Listed below are the surface energy and work function of 17 films that contain antimony. The values were calculated with the unnamed plane-wave code at the PBE level.

```
crystal	crystal structure	film	surface energy (J/m²)	work function (eV)
InB3Sb2P2(11-20)	R3m	5.6 Å	0.67	5.0
GeSb2Se4(10-11)	R-3m	10.6 Å	0.05	4.9
ZnSiSb2(11-20)	R3m	6.4 Å	0.34	4.9
CrSb(10-10)	NiAs type	10.4 Å	0.91	4.8
InAu2Sb(100)	P2_1/m	11.2 Å	0.35	4.5
InCu2Sb(11-20)	P-6m2	10.5 Å	0.74	4.4
In2Ni3Sb2(010)	Cm	8.1 Å	0.88	4.4
InPd2Sb(100)	Pmma	10.5 Å	0.49	4.3
Mn2AlSb(001)	P2_1	4.9 Å	0.92	4.3
CrSb2(101)	I4/mcm	8.6 Å	0.60	4.3
Cu3Sb(100)	Pmmn	8.6 Å	0.73	4.3
HfTiSbP(11-20)	P6_3mc	5.6 Å	1.47	4.2
NbRuSb(110)	half-Heusler	6.6 Å	1.82	4.2
Ba2TiMnSb4(100)	I-4m2	4.4 Å	0.58	4.0
YbBiSb(010)	Amm2	6.9 Å	0.68	3.8
BaSrPt2Sb6(110)	Amm2	10.6 Å	0.25	3.7
Ca3Al2GaSb(100)	Imm2	10.8 Å	0.72	3.5
```

A clear connection between work function and surface energy cannot be established from these data. The largest work function is found for InB3Sb2P2(11-20) (5.0 eV), the smallest for Ca3Al2GaSb(100) (3.5 eV).